## Calculated volume per atom and density for crystals that contain selenium

For 13 crystals that contain selenium, I calculated volume per atom and density with PBE in VASP, and the table collects them. Keep in mind that the mean atomic mass is simply worked out from the formula.

```
crystal          structure  volume per atom (Å³)  mean atomic mass (u)  density (g/cm³)
Pb4TeSe3                P1                    32                 149.2              7.7
Cd4Se                P-3m1                    26                 105.7              6.9
Cd4Se                 Cmmm                    27                 105.7              6.5
NaWSe3                Cmmm                    22                  88.7              6.9
SrSnSe3   cubic perovskite                    30                  88.6              4.9
SbSeBr3              P-6m2                    31                  88.1              4.6
InSe3           Cu3Au type                    23                  87.9              6.4
Ga4SeS3               P3m1                    24                  56.8              3.9
Ga2SeS3             P4/mmm                    28                  52.4              3.1
Be3TeSe2            Cmc2_1                    19                  52.1              4.5
ZnBeSe                  P1                    23                  51.1              3.7
Be4TeSe3            Pmn2_1                    19                  50.1              4.4
Sc2Si3Se            P6/mmm                    19                  42.2              3.7
```

The mean atomic mass of Ga2SeS3 (52.4 u) is close to that of Be3TeSe2 (52.1 u). Their volume per atom, however, is 28 Å³ and 19 Å³ respectively. Mostly, the crystals with a higher mean atomic mass also show a larger volume per atom. An exception shows up with NaWSe3, whose mean atomic mass of 88.7 u is higher than that of Ga2SeS3 (52.4 u). Its volume per atom, 22 Å³, is nonetheless smaller than the 28 Å³ of Ga2SeS3.